Take 6 crystals of space group I4/mmm. Their Fermi velocity, lattice parameter a, density and formation energy were worked out with OFR2 in VASP 6.6.1, and that is what the table shows.

```
crystal  mean Fermi velocity (×10⁵ m/s)  a (Å)  density (g/cm³)  formation energy (eV/atom)
NbGe2                             6.969  3.372            8.206                     -0.2678
V2Sn                              3.232  3.243            7.897                     -0.0881
V2In                              3.577  3.174            7.666                      0.0018
V2Ga                              2.698  3.114            7.038                     -0.2272
LaN2                              4.615  3.685            6.577                     -1.1088
V2Al                              2.848  3.100            5.148                     -0.2058
```

The Fermi velocity and the lattice parameter a go the same way on the whole, in that the higher the one, the larger the other, as a rule rather than without fail. An exception is NbGe2: its Fermi velocity is higher than that of LaN2 (6.969 ×10⁵ m/s against 4.615 ×10⁵ m/s), yet its lattice parameter a is smaller (3.372 Å against 3.685 Å). The series V2Al 2.848 ×10⁵ m/s, V2Ga 2.698 ×10⁵ m/s, V2In 3.577 ×10⁵ m/s swaps a single element for the next one down its group, yet the Fermi velocity follows no steady direction. Of all the crystals here, the Fermi velocity is highest for NbGe2 (6.969 ×10⁵ m/s) and lowest for V2Ga (2.698 ×10⁵ m/s).